## Calculated maximum zone-centre phonon frequency without LO shift and basal-plane lattice thermal conductivity at 300 K of crystals of space group P6_3/mmc

For 6 crystals of space group P6_3/mmc, the maximum zone-centre phonon frequency without LO shift and basal-plane lattice thermal conductivity at 300 K come from calculations with PBEsol in GPAW 26.7.0. The table collects them.

```
crystal  max. phonon at Γ, no LO shift (cm⁻¹)  basal-plane lattice thermal conductivity at 300 K (W/(m K))
InTlS2                                    279                                                          1.5
Li3As                                     466                                                          3.1
Li3P                                      489                                                          3.2
LiNbS2                                    469                                                         21.6
NaBeBi                                    490                                                          6.6
AlCuO2                                    846                                                         54.1
```

The highest maximum zone-centre phonon frequency without LO shift belongs to AlCuO2, at 846 cm⁻¹. The lowest belongs to InTlS2, at 279 cm⁻¹. Crystals with a higher maximum zone-centre phonon frequency without LO shift mostly have a higher basal-plane lattice thermal conductivity at 300 K as well. Li3P and LiNbS2 break the tendency. With 489 cm⁻¹, Li3P has a higher maximum zone-centre phonon frequency without LO shift than LiNbS2, which has 469 cm⁻¹. Yet the basal-plane lattice thermal conductivity at 300 K of Li3P, 3.2 W/(m K), is lower than that of LiNbS2, 21.6 W/(m K).